For each of 17 films that contain aluminium, we calculated the mean nearest-neighbour distance and surface energy with SevenNet-l3i5, using SevenNet 0.13.0, and the results are collected in the table below.

| crystal | crystal structure | film | mean nearest-neighbour distance (Å) | surface energy (J/m²) |
|---|---|---|---|---|
| TaAl(110) | P4/mmm | 6.0 Å | 2.83 | 2.00 |
| MgAl2(11-20) | P-3m1 | 4.4 Å | 2.82 | 0.73 |
| Al4GaSb5(100) | Imm2 | 8.7 Å | 2.66 | 0.46 |
| AlMo3(010) | Immm | 4.4 Å | 2.64 | 2.12 |
| ZrAlCu2(110) | Heusler | 4.4 Å | 2.62 | 1.52 |
| Al3Ir(11-20) | R-3m | 4.3 Å | 2.54 | 1.34 |
| AlInSbP(11-20) | R3m | 10.5 Å | 2.53 | 0.28 |
| MnAl2Ni(110) | P4/mmm | 7.9 Å | 2.50 | 1.67 |
| AlGa2SbAs2(100) | Pmn2_1 | 6.2 Å | 2.49 | 0.54 |
| Al2NiRu(110) | P4/mmm | 6.3 Å | 2.49 | 1.81 |
| Al2CoRh(110) | P4/mmm | 8.3 Å | 2.46 | 1.71 |
| Al3AsP2(11-20) | P3m1 | 7.8 Å | 2.37 | 0.81 |
| Cs3AlF6(110) | Fm-3m | 13.0 Å | 2.18 | 0.28 |
| AlInSbN(11-20) | P3m1 | 7.8 Å | 2.11 | 0.20 |
| La2AlGaO6(100) | I4/m | 10.8 Å | 2.00 | 1.01 |
| Al4C3(11-20) | R-3m | 5.0 Å | 1.94 | 1.76 |
| AlGaCu2O4(11-20) | P-3m1 | 4.4 Å | 1.84 | 1.09 |

Of all the crystals in the table, AlMo3(010) has the highest surface energy, at 2.12 J/m², and AlInSbN(11-20) the lowest surface energy, at 0.20 J/m². The surface energy and the mean nearest-neighbour distance seem to vary independently in this set of crystals, with no clear pattern linking them. Averaged over the 4 crystals that contain antimony, the surface energy is 0.37 J/m². For the remaining crystals the average is 1.37 J/m².